## Values of defect formation energy and outward shift of the neighbours for a set of tin vacancies

Here are 12 tin vacancies with their defect formation energy and outward shift of the neighbours, calculated with PBEsol using VASP.

```
crystal   crystal structure                                      defect  defect formation energy (eV)  mean outward shift of neighbours (Å)
CdSnAsP                 R3m                Sn vacancy, cell of 27 atoms                           1.3                                 -0.74
MgSnSb2                 R3m                Sn vacancy, cell of 27 atoms                           1.2                                 -0.67
Si2Sn3                   Cm  Sn vacancy (site 3 of 6), cell of 29 atoms                           1.8                                 -0.63
TiFe2Sn             Heusler                Sn vacancy, cell of 31 atoms                           5.0                                 -0.11
Mg2Sn          antifluorite                Sn vacancy, cell of 23 atoms                           1.6                                 -0.10
Ta6SnPb                Pm-3                Sn vacancy, cell of 31 atoms                           4.7                                 -0.08
Si4SnC5                P3m1                Sn vacancy, cell of 39 atoms                           4.2                                 -0.03
SnPb2Se3              P-3m1                Sn vacancy, cell of 23 atoms                           1.6                                  0.00
GeSnO4               Pmn2_1                Sn vacancy, cell of 23 atoms                          11.6                                  0.04
GeSn3O8                Cmmm  Sn vacancy (site 2 of 2), cell of 23 atoms                          11.7                                  0.10
TiSn3O8                Cmmm  Sn vacancy (site 2 of 2), cell of 23 atoms                          11.2                                  0.15
Co3Sn2S2               R-3m  Sn vacancy (6-fold site), cell of 27 atoms                           2.0                                  0.15
```

Of all the crystals here, the Sn vacancy in GeSn3O8 has the highest defect formation energy (11.7 eV) and the Sn vacancy in MgSnSb2 the lowest (1.2 eV). Crystals with a larger outward shift of the neighbours mostly have a higher defect formation energy as well, though not in every case. The Sn vacancy in SnPb2Se3 and the Sn vacancy in TiFe2Sn go the other way. The outward shift of the neighbours is 0.00 Å for the Sn vacancy in SnPb2Se3 and -0.11 Å for the Sn vacancy in TiFe2Sn, so larger for the Sn vacancy in SnPb2Se3, but the defect formation energy of the Sn vacancy in SnPb2Se3 is lower, 1.6 eV against 5.0 eV. Comparing the Sn vacancy in Co3Sn2S2 with the Sn vacancy in GeSnO4 also breaks the pattern. With 0.15 Å, the Sn vacancy in Co3Sn2S2 has the larger outward shift of the neighbours of the two (against 0.04 Å for the Sn vacancy in GeSnO4), while its defect formation energy of 2.0 eV is lower than the 11.6 eV of the Sn vacancy in GeSnO4. A mean defect formation energy of 11.5 eV holds for the 3 crystals that contain oxygen, compared with 2.6 eV for the others.